The table lists the calculated change in volume per atom and maximum gap near the Fermi level of 12 point defects in crystals that contain selenium, obtained with r2SCAN+D3(BJ) in the unnamed plane-wave code.

| crystal | crystal structure | defect | change in volume (%) | max. gap near the Fermi level (eV) |
|---|---|---|---|---|
| In2SeS | P6_3mc | N-doped, cell of 32 atoms | -2.170 | 0.472 |
| Zr3Se4S2 | P-3m1 | N-doped, cell of 36 atoms | -2.018 | 0.322 |
| WMoSe2S2 | Pm | P-doped, cell of 24 atoms | -0.647 | 0.535 |
| AgBiP2Se6 | R-3 | As-doped, cell of 40 atoms | -0.181 | 1.142 |
| WMo3Se3S5 | Pm | Re-doped, cell of 24 atoms | -0.075 | 0.750 |
| MoSe2 | P6_3/mmc | Si-doped, cell of 24 atoms | -0.049 | 0.430 |
| AlCuSeS | Cm | Br-doped, −2.25% biaxial strain in the (11-20) plane, cell of 36 atoms | 0.059 | 0.875 |
| Se | P3_221 | 11.1% Bi | 0.150 | 0.538 |
| Al3Ga5Se8 | P3m1 | 16.7% Cd | 0.387 | 0.564 |
| SnSe2 | CdI2 type | Zr-doped, cell of 27 atoms | 0.419 | 0.731 |
| Bi2Se3 | R-3m | Cl-doped, cell of 35 atoms | 0.747 | 0.549 |
| Ga2AgAsSe2 | I-4m2 | Ge-doped, cell of 30 atoms | 0.935 | 0.394 |

The data show no clear connection between the maximum gap near the Fermi level and the change in volume per atom.